# Films that contain platinum: mean nearest-neighbour distance, density of states near the Fermi level, surface energy and work function

Each row gives mean nearest-neighbour distance, density of states near the Fermi level, surface energy and work function for one of 11 films that contain platinum. The numbers were calculated with PBEsol, using VASP.

| crystal | crystal structure | film | mean nearest-neighbour distance (Å) | DOS within 0.2 eV of the Fermi level (states/eV per atom) | surface energy (J/m²) | work function (eV) |
|---|---|---|---|---|---|---|
| CdPtPb(110) | half-Heusler | 11.5 Å | 2.78 | 0.5 | 0.830 | 4.3 |
| BaPtSi3(100) | I4mm | 8.8 Å | 2.59 | 0.4 | 0.987 | 3.7 |
| Pt3Se4S2(010) | C2/m | 7.4 Å | 2.39 | 0.4 | 1.166 | 5.1 |
| PtIrSi2(010) | P2_1/m | 3.5 Å | 2.35 | 0.5 | 1.668 | 4.7 |
| AlPt(110) | P2_13 | 6.9 Å | 2.50 | 0.5 | 1.977 | 4.6 |
| CuPt(100) | C2/m | 6.6 Å | 2.54 | 0.9 | 2.136 | 4.8 |
| TaPt3(100) | Pmmn | 9.1 Å | 2.68 | 0.6 | 2.163 | 5.1 |
| Al4CoPtRu2(110) | P4/mmm | 4.2 Å | 2.48 | 1.1 | 2.344 | 4.8 |
| NiPt(11-20) | R-3m | 8.0 Å | 2.52 | 1.7 | 2.417 | 5.1 |
| Fe2Co2NiPt(010) | Amm2 | 7.3 Å | 2.45 | 1.1 | 2.676 | 4.8 |
| VNiPt(100) | Imm2 | 4.0 Å | 2.42 | 1.5 | 2.737 | 4.9 |

On the whole, the surface energy is higher in crystals whose density of states near the Fermi level is higher. An example against the trend: CdPtPb(110) has a density of states near the Fermi level of 0.5 states/eV per atom, Pt3Se4S2(010) one of 0.4 states/eV per atom. The surface energy of CdPtPb(110) is 0.830 J/m², which is lower than 1.166 J/m² for Pt3Se4S2(010).

Averaged over the 3 crystals that contain nickel, the surface energy is 2.610 J/m². For the rest it is 1.659 J/m². The highest surface energy in the table belongs to VNiPt(100), at 2.737 J/m². The lowest belongs to CdPtPb(110), at 0.830 J/m².